## Gap between filled and empty levels and maximum atomic spin moment of point defects in crystals that contain silver

This table gives calculated gap between filled and empty levels and maximum atomic spin moment for 13 point defects in crystals that contain silver. The calculations used HSE06 and were run in VASP. Relaxation of the structures was done separately, with PBE.

| crystal | crystal structure | defect | gap between filled and empty levels (eV) | max. spin moment of an atom (μB) |
|---|---|---|---|---|
| GaAgO2 | P6_3/mmc | Ga vacancy, cell of 31 atoms | 0.00 | 0.42 |
| AgI | I-4m2 | Te-doped, +3% biaxial strain in the (001) plane, cell of 32 atoms | 0.38 | 0.28 |
| AgBiP2S6 | – | Si-doped, sheet, cell of 30 atoms | 0.39 | 0.06 |
| YAgF4 | R-3m | Ag vacancy, cell of 23 atoms | 0.16 | 0.24 |
| In2CuAgTe4 | I-4 | Pb-doped, cell of 32 atoms | 0.00 | 0.10 |
| Cs2CrAgCl6 | P-3m1 | Cl vacancy, cell of 29 atoms | 2.39 | 3.68 |
| AgBiP2Se6 | – | P-on-Se antisite (3-fold site), sheet, cell of 30 atoms | 0.68 | 0.18 |
| K2AgBi | Cmcm | 12.5% Ge | 0.79 | 0.25 |
| Cs2InAgCl6 | Fm-3m | 16.7% Se | 0.00 | 0.54 |
| CuAgHgI4 | P222 | In-doped, cell of 28 atoms | 0.22 | 0.24 |
| InAgPCl | Cm | 11.1% Mg, +4.5% biaxial strain in the (10-10) plane | 0.00 | 0.11 |
| Li4AgCl5 | I4/mmm | 10% Se | 0.00 | 0.37 |
| CuAg3I4 | P-43m | H interstitial, cell of 33 atoms | 0.71 | 0.11 |

By maximum atomic spin moment, the Cl vacancy in Cs2CrAgCl6 comes out on top with 3.68 μB and Si-doped AgBiP2S6 at the bottom with 0.06 μB. The gap between filled and empty levels and the maximum atomic spin moment show no clear relation in this table. The mean maximum atomic spin moment is 1.18 μB among the 4 crystals that contain chlorine and 0.21 μB among the others.